Band gap and electron affinity in a set of films that contain indium

The table below lists the band gap and electron affinity of 18 films that contain indium, calculated with PBE in Quantum ESPRESSO.

```
crystal,crystal structure,film,band gap (eV),electron affinity (eV)
Sc2InN3(10-10),P-3m1,8.5 Å,0.2,3.462
InCuTe2(11-20),P3m1,8.8 Å,0.3,4.265
InCuO2(11-20),R-3m,6.7 Å,0.3,4.442
Ga3InN4(10-10),–,"11 Å, In at the surface",0.4,4.341
In2CS(11-20),R3m,7.7 Å,0.6,4.362
In3AsP2(11-20),P3m1,6.4 Å,0.7,4.443
InSbTe3(010),Cc,16.3 Å,0.7,4.585
GaInN2(010),Cm,8.5 Å,0.7,4.735
AlIn2N3(100),Cmc2_1,15.4 Å,0.8,4.426
In2SbAs(11-20),P3m1,6.8 Å,0.8,4.199
ZnIn2Se4(101),I-42m,15.7 Å,0.9,4.883
GaIn2As2P(100),Imm2,8.4 Å,1.0,3.993
AlInSe3(10-10),R32,7.8 Å,1.0,4.662
ZnAlInS4(11-20),R3m,9.9 Å,1.3,4.461
Al2In3As4P(010),Cm,4.2 Å,1.8,3.601
AlInAsP(11-20),R3m,4.1 Å,1.9,3.614
ScGaIn2O6(11-20),P-6m2,3.4 Å,2.1,4.210
NbInO4(001),P2/c,10.4 Å,2.5,4.195
```

The largest electron affinity in the table belongs to ZnIn2Se4(101) (4.883 eV), whereas the smallest electron affinity is found for Sc2InN3(10-10) (3.462 eV). The band gap and the electron affinity do not appear to be related in any systematic way for these crystals.